Shortest interatomic distance, minimum direct gap and width of the top valence band of crystals that contain arsenic

The table below lists 8 crystals that contain arsenic. For each crystal it gives the shortest interatomic distance, minimum direct gap and width of the top valence band. All values were calculated with r2SCAN in the unnamed plane-wave code.

```
crystal    structure  shortest distance (Å)  minimum direct gap (eV)  top valence band width (eV)
AlAs     zinc blende                   2.46                     2.63                          2.9
GaAs     zinc blende                   2.45                     0.97                          3.4
BAs      zinc blende                   2.07                     3.44                          5.4
GaAlAs2          R3m                   2.45                     1.35                          2.1
LaAs       rock salt                   3.10                     0.41                          1.8
InAs     zinc blende                   2.65                     0.08                          2.8
Ba3As2         P-3m1                   3.28                     0.77                          0.8
Rb3AsF6        Fm-3m                   2.05                     4.80                          0.5
```

The shortest interatomic distance is largest for Ba3As2. Its value is 3.28 Å. The shortest interatomic distance is smallest for Rb3AsF6. Its value is 2.05 Å. Now compare the minimum direct gap with the shortest interatomic distance. Crystals with a larger minimum direct gap mostly have a smaller shortest interatomic distance. This is a tendency, not a strict rule. Here is one exception. The minimum direct gap of Ba3As2 is 0.77 eV, and that of InAs is 0.08 eV. So Ba3As2 has the larger minimum direct gap. But the shortest interatomic distance of Ba3As2 is larger: 3.28 Å, compared with 2.65 Å for InAs.